**Calculated densities of states at the Fermi level of crystals of space group P3m1**

Calculated values of densities of states at the Fermi level for 12 crystals of space group P3m1 follow. Method: r2SCAN. Program: VASP. The crystal structures were relaxed beforehand with PBE. Mean atomic mass is taken from the formula, not from the calculations.

```
crystal      DOS at the Fermi level (states/eV per atom)  mean atomic mass (u)
Si7C                                               0.062                  26.1
Ti2TaMoCN3                                         0.333                  53.3
TaV2MoCN3                                          0.257                  54.1
TaCr2MoCN3                                         0.376                  54.4
MgCuSe2                                            0.594                  61.4
ZrSiGe2                                            0.122                  66.1
SiGe2Sn                                            0.032                  73.0
TaW2MoCN3                                          0.292                  87.3
Ga3Sb2As                                           0.015                  87.9
TaSiGe2                                            0.741                  88.6
SiGe2Pb                                            0.193                  95.1
Au3PtSn2Bi2                                        0.415                 180.2
```

Of all entries, TaSiGe2 shows the highest density of states at the Fermi level (0.741 states/eV per atom) and Ga3Sb2As the lowest density of states at the Fermi level (0.015 states/eV per atom). No trend links the mean atomic mass to the density of states at the Fermi level among the listed crystals. Of the listed crystals, 5 contain tantalum. Their mean density of states at the Fermi level is 0.400 states/eV per atom, against 0.205 states/eV per atom for the remainder.